The following table holds results for 10 films that contain gold, namely their work function and surface energy. These were computed with PBE in SIESTA.

```
crystal            crystal structure    film  work function (eV)  surface energy (J/m²)
AuSn4(001)                      Ccce   9.8 Å                4.18                   0.54
LuZrAu4(100)                    C2/m  17.8 Å                4.56                   1.57
NiAuSn2(11-20)                 P-3m1  10.4 Å                4.32                   0.95
AuPtSn8(010)                    C222   5.9 Å                4.04                   0.36
InAu2SnSb2(11-20)                R3m   9.7 Å                4.11                   0.47
CuAu2(0001)                    P-3m1   6.7 Å                5.03                   0.84
Sr2AuC(001)                     Cmcm  12.5 Å                2.21                   0.63
InAu3(100)                      Pmmn   4.8 Å                4.81                   0.76
Cu3Au(111)                Cu3Au type   8.7 Å                4.69                   1.41
CuAuGe2(10-10)                 P-3m1   6.9 Å                4.24                   0.73
```

- In this table, a larger work function mostly goes along with a higher surface energy.
- LuZrAu4(100) and CuAu2(0001) are one counterexample. The work function of CuAu2(0001) (5.03 eV) is larger than that of LuZrAu4(100) (4.56 eV), but the surface energy of CuAu2(0001) (0.84 J/m²) is lower than that of LuZrAu4(100) (1.57 J/m²).
- If only the 4 crystals that contain tin are considered, the mean surface energy is 0.58 J/m². The remaining crystals give a mean of 0.99 J/m².